Below are 6 crystals that contain chlorine. The columns give their band gap and effective hole mass. These values come from PBEsol calculations in Quantum ESPRESSO. A separate relaxation with PBE gave the crystal structures. The column for mean atomic mass needs no calculation. It follows directly from the formula.

```
crystal             band gap (eV)  mean atomic mass (u)  hole mass (mₑ)
CsKAgSbCl6 (F-43m)           1.25                 61.43            0.41
InTlBrCl (P4mm)              1.62                108.64            0.42
YTl2AuCl6 (Fm-3m)            1.97                 90.73            0.82
Tl3Br2Cl (P-6m2)             2.01                134.73            0.42
Rb3BrCl2 (P-3m1)             4.27                 67.87            1.51
KClO3 (R3m)                  5.16                 24.51            3.26
```

Of all crystals here, KClO3 has the largest effective hole mass. Its value is 3.26 mₑ. The smallest effective hole mass is that of CsKAgSbCl6, at 0.41 mₑ. Crystals with a larger effective hole mass mostly have a larger band gap as well. This is a tendency, not a strict rule. Compare YTl2AuCl6 with Tl3Br2Cl. The effective hole mass is larger for YTl2AuCl6, at 0.82 mₑ against 0.42 mₑ. The band gap of YTl2AuCl6, 1.97 eV, is nevertheless smaller than that of Tl3Br2Cl, 2.01 eV. Split the table by whether the crystals contain thallium. The 3 that do have a mean effective hole mass of 0.55 mₑ. The rest have 1.73 mₑ.